The following table gathers 11 crystals of the CsCl type, together with their mean nearest-neighbour distance and density as calculated at the r2SCAN+D4 level in VASP. Unlike the other columns, the mean atomic mass was not calculated but simply follows from the formula of each crystal.

```
crystal  mean nearest-neighbour distance (Å)  mean atomic mass (u)  density (g/cm³)
LiAg                                  2.7091                  57.4            6.228
ZnAu                                  2.7177                 131.2           14.085
LiCl                                  2.8163                  21.2            2.047
MgAu                                  2.8184                 110.6           10.659
MgAg                                  2.8470                  66.1            6.177
KCl                                   3.2492                  37.3            2.344
LiGd                                  3.2503                  82.1            5.157
CaCd                                  3.2941                  76.2            4.601
CaTl                                  3.3336                 122.2            7.117
KBr                                   3.4246                  59.5            3.196
SrMg                                  3.6236                  56.0            2.537
```

The density is highest for ZnAu, at 14.085 g/cm³, and lowest for LiCl, at 2.047 g/cm³. Crystals with a higher density tend to have a higher mean atomic mass as well. Not every pair follows the trend. Compare LiAg and CaCd: the density is 6.228 g/cm³ for LiAg and 4.601 g/cm³ for CaCd, while the mean atomic mass is 57.4 u and 76.2 u, so here the mean atomic mass is lower for the crystal whose density is higher. The lower density of CaCd comes from how much room its atoms occupy, not from their mass: they are in fact heavier than those of LiAg, but the volume per atom of 27.52 Å³ exceeds the 15.30 Å³ of LiAg by enough to reverse the order.